For 12 crystals of space group I-42d, we calculated effective electron mass and minimum direct gap with mBJ as implemented in VASP 6.6.1, and the results are collected below. For the structures, we relied on a prior relaxation with r2SCAN.

| crystal | electron mass (mₑ) | minimum direct gap (eV) |
|---|---|---|
| CdGeAs2 | 0.052 | 0.566 |
| ZnGeAs2 | 0.082 | 1.058 |
| CdSiAs2 | 0.106 | 1.461 |
| MgSiAs2 | 0.385 | 1.898 |
| ZnGeP2 | 0.402 | 2.105 |
| Zn2SiO4 | 0.432 | 5.011 |
| ZnBeS2 | 0.435 | 4.378 |
| ZnSnO2 | 0.512 | 0.639 |
| BaGeH2O4 | 0.559 | 6.808 |
| CaGeH2O4 | 0.566 | 6.662 |
| SiO2 | 0.648 | 9.183 |
| GePbH2O4 | 1.809 | 5.415 |

On the whole, the effective electron mass follows the minimum direct gap: a crystal with a larger minimum direct gap usually has a larger effective electron mass. The tendency does not hold for MgSiAs2 and ZnSnO2. The minimum direct gap is 1.898 eV for MgSiAs2 and 0.639 eV for ZnSnO2, while the effective electron mass is 0.385 mₑ and 0.512 mₑ respectively, so the effective electron mass of MgSiAs2 is smaller.

Among the crystals that contain hydrogen, 3 in number, the mean effective electron mass is 0.978 mₑ. For the other crystals it is 0.339 mₑ. Of all entries, GePbH2O4 has the largest effective electron mass, at 1.809 mₑ, and CdGeAs2 the smallest, at 0.052 mₑ.